The bulk modulus, elastic constant C44 and Young's modulus of 21 crystals of space group P3m1 that contain nitrogen are tabulated below. I obtained them from calculations with MACE-MPA-0, carried out in MACE.

| crystal | bulk modulus (GPa) | C44 (GPa) | Young's modulus (GPa) |
|---|---|---|---|
| MgGeBiN | 33.63 | 8 | 30.27 |
| AlGa2SbAs2N2 | 60.86 | 14 | 51.06 |
| In6As3P2N | 61.60 | 22 | 60.15 |
| Ga6Sb2P3N | 62.84 | 26 | 53.50 |
| EuSnN2 | 67.27 | 6 | 18.75 |
| AlSbAsN | 70.42 | 17 | 49.79 |
| AlGa2BAs2N2 | 86.95 | 33 | 94.35 |
| Al3In3As2N4 | 100.40 | 39 | 101.99 |
| Al2GaP2N | 101.12 | 46 | 118.81 |
| MgSnN2 | 116.33 | 50 | 138.90 |
| ScAl2GaN4 | 161.98 | 48 | 188.03 |
| HfWCN | 212.71 | 42 | 225.25 |
| TaMo5N6 | 215.97 | 14 | 94.65 |
| ZrTiMoN3 | 240.85 | 128 | 259.97 |
| ZrTiVN3 | 245.17 | 136 | 302.58 |
| ZrHf2WN4 | 247.07 | 125 | 326.40 |
| HfNbCrN3 | 266.34 | 132 | 289.90 |
| Ti5NbC3N3 | 281.01 | 197 | 454.78 |
| Ti4W3MoC4N4 | 290.51 | 22 | 201.83 |
| Ti4WMo3C4N4 | 300.75 | 26 | 210.29 |
| Nb4MoCN4 | 364.33 | 96 | 361.07 |

I find the highest Young's modulus for Ti5NbC3N3, 454.78 GPa, and the lowest Young's modulus for EuSnN2, 18.75 GPa. Sorting the table by bulk modulus puts most crystals in a similar order by Young's modulus, so a higher bulk modulus usually means a higher Young's modulus. One exception is Ti4W3MoC4N4: its bulk modulus is higher than that of ZrTiVN3 (290.51 GPa against 245.17 GPa), yet its Young's modulus is lower (201.83 GPa against 302.58 GPa). Crystals that contain niobium (3 of them) average 368.58 GPa in Young's modulus, while the remaining ones average 140.37 GPa.